For 13 films that contain selenium, the mean nearest-neighbour distance and band gap were computed at the r2SCAN level with VASP. The results are collected in the table.

```
crystal	crystal structure	film	mean nearest-neighbour distance (Å)	band gap (eV)
SnPb2Se3(11-20)	P-3m1	6.4 Å	2.88	0.00
Ta4InTe4Se4(001)	F-43m	11.0 Å	2.61	0.00
Cd3Se2S(001)	Immm	17.7 Å	2.73	0.00
Pb6Te5Se(10-10)	P-3m1	7.8 Å	3.01	0.83
Sn3TeSe2(100)	Immm	4.4 Å	2.79	0.93
Ge3Sn2Te4Se(11-20)	R3m	4.3 Å	2.75	1.03
MgHgSe2(11-20)	R3m	10.7 Å	2.56	1.48
CdSe(110)	zinc blende	6.6 Å	2.61	1.87
MnSeO3(100)	Pnma	12.0 Å	1.81	1.97
MgCdSeS(11-20)	P3m1	10.4 Å	2.48	2.47
Zn2CdSe3(11-20)	P3m1	4.1 Å	2.41	2.63
Zn3SeS2(11-20)	P3m1	7.7 Å	2.30	2.80
Zn2BeSeS2(010)	Imm2	11.1 Å	2.19	3.18
```

Of all entries, the mean nearest-neighbour distance is largest for Pb6Te5Se(10-10) (3.01 Å) and smallest for MnSeO3(100) (1.81 Å). Where the band gap is larger, the mean nearest-neighbour distance is, as a rule, smaller. This tendency is not followed by Sn3TeSe2(100) and Ta4InTe4Se4(001). Although Sn3TeSe2(100) has the larger band gap (0.93 eV against 0.00 eV), its mean nearest-neighbour distance is larger (2.79 Å against 2.61 Å). For Pb6Te5Se(10-10) relative to Cd3Se2S(001), too, the tendency is not observed. With 0.83 eV against 0.00 eV, the band gap of Pb6Te5Se(10-10) is larger, whereas its mean nearest-neighbour distance of 3.01 Å is larger than the value of 2.73 Å found for Cd3Se2S(001).